## Crystals of two elements and their Fermi velocity and density of states near the Fermi level

This table covers 8 crystals of two elements. It gives their Fermi velocity and density of states near the Fermi level, calculated with r2SCAN+SOC. The program was the unnamed code. The geometries come from an earlier relaxation with PBE. Unlike the other columns, the mean atomic mass follows from the formula.

```
crystal  structure  mean atomic mass (u)  mean Fermi velocity (×10⁵ m/s)  DOS within 0.2 eV of the Fermi level (states/eV per atom)
VSi2        I4/mmm                  35.7                             5.3                                                       0.39
NbSi2       I4/mmm                  49.7                             7.3                                                       0.29
NbN       wurtzite                  53.5                             3.3                                                       0.26
AlAg          R-3m                  67.4                             9.9                                                       0.33
HfTi3       P4/mmm                  80.5                             2.8                                                       1.61
HfN      rock salt                  96.2                            10.8                                                       0.30
NaTl         Fd-3m                 113.7                             4.4                                                       0.19
PtRh        P4/mmm                 149.0                             3.8                                                       1.61
```

The Fermi velocity does not predict the density of states near the Fermi level here. No clear tendency is visible. The Fermi velocity ranges from 2.8 ×10⁵ m/s for HfTi3 to 10.8 ×10⁵ m/s for HfN.